The values in the table are computed ones: the formation energy, band gap, density and lattice parameter a of 6 crystals with the spinel structure, from LDA runs in the unnamed code.

```
crystal   formation energy (eV/atom)  band gap (eV)  density (g/cm³)   a (Å)
V2CuSe4                      -0.5376            0.0            6.144  10.134
Cr2CuSe4                     -0.3856            0.0            6.245  10.093
Co2CuSe4                     -0.3792            0.0            7.114   9.756
MgIn2O4                      -2.1685            2.1            6.078   8.857
ZnIn2O4                      -1.7859            1.4            6.939   8.825
ZnAl2O4                      -2.9903            4.3            4.747   8.006
```

If we split the table into the 3 crystals that contain selenium and the rest, the mean band gap comes out at 0.0 eV and 2.6 eV respectively. The band gap and the formation energy broadly run against each other here. Where the band gap is larger, the formation energy is mostly lower.